# Calculated volume per atom, density and formation energy for crystals that contain aluminium

Calculated values of the volume per atom, density and formation energy for 14 crystals that contain aluminium are collected in the table. The calculations used PBEsol in Quantum ESPRESSO.

\begin{tabular}{lrrrr}
\hline
crystal & structure & volume per atom (Å³) & density (g/cm³) & formation energy (eV/atom) \\
\hline
AlGaCu2O4 & P312 & 10.396 & 5.75 & -1.7451 \\
AlGaAg2O4 & P-6m2 & 11.462 & 6.82 & -1.6543 \\
YScAlInN4 & Cm & 11.602 & 5.93 & -1.1702 \\
Al3InN4 & Cm & 11.622 & 4.50 & -1.0627 \\
Ti4Al2CN & P-3m1 & 13.239 & 4.26 & -1.0373 \\
CaAlAs & P3m1 & 23.925 & 3.28 & -0.6133 \\
AlCuBrN & I2\_12\_12\_1 & 16.187 & 4.73 & -0.5765 \\
Hf4Al3 & P6/mmm & 18.689 & 10.09 & -0.4037 \\
Al4Ni3 & C2/m & 14.017 & 4.81 & -0.3909 \\
Al2InAs2N & I-4m2 & 18.976 & 4.85 & -0.3491 \\
Al8Cu3Rh & C2 & 14.631 & 4.82 & -0.3118 \\
AlAsN2 & P3m1 & 13.666 & 3.95 & -0.2708 \\
Al2InBP4 & P3m1 & 19.311 & 3.26 & -0.1822 \\
AlGaIn2Sb3As & Cm & 29.959 & 5.31 & -0.1205 \\
\hline
\end{tabular}

For the volume per atom, the extremes are AlGaIn2Sb3As at 29.959 Å³ and AlGaCu2O4 at 10.396 Å³. In most cases, a crystal with a larger volume per atom also has a higher formation energy. CaAlAs goes against this tendency. Its volume per atom is larger than that of AlAsN2 (23.925 Å³ against 13.666 Å³), yet its formation energy, -0.6133 eV/atom, is lower than the -0.2708 eV/atom of AlAsN2. For the 4 crystals that contain arsenic, the volume per atom averages 21.631 Å³. The other crystals average 14.116 Å³.